Table of distance to the site's neighbours and change in volume per atom for point defects in crystals that contain silicon

Calculated quantities: distance to the site's neighbours and change in volume per atom. Set: 11 point defects in crystals that contain silicon. Method: PET-OMat-S. Program: UPET.

| crystal | crystal structure | defect | mean distance to neighbours (Å) | change in volume (%) |
|---|---|---|---|---|
| SiC | P3m1 | 5% N | 1.9220 | -0.660 |
| Ni4SiGe3 | Pm | 8.33% Al | 2.4418 | -0.286 |
| Si2Ge9C | P3m1 | P-doped, cell of 36 atoms | 2.4155 | 0.049 |
| FeCo2Si | Heusler | Mn-doped, cell of 32 atoms | 2.4618 | 0.216 |
| Si3Sn | P-4m2 | Ga-doped, +1.6% biaxial strain in the (001) plane, cell of 32 atoms | 2.4750 | 0.530 |
| NiIrSi2 | Pmn2_1 | 12.5% Pt | 2.6584 | 1.226 |
| Si7Ge | R-3m | Mg-doped, cell of 32 atoms | 2.6984 | 1.740 |
| SiGe | P-3m1 | Bi-doped, cell of 32 atoms | 2.6626 | 2.338 |
| Si | diamond | 6.25% Sb | 2.5691 | 3.570 |
| Si2GeN4 | Pm | 12.5% Sb | 1.9991 | 4.054 |
| Si2Ge5C | P3m1 | 20% In | 2.2100 | 4.716 |

The largest value of distance to the site's neighbours is found for Mg-doped Si7Ge, the smallest for SiC with 5% N. The two values are 2.6984 Å and 1.9220 Å. Change in volume per atom and distance to the site's neighbours do not follow each other in any evident way here. For the subset of 3 crystals that contain carbon, the average distance to the site's neighbours is 2.1825 Å. The complementary subset averages 2.4958 Å.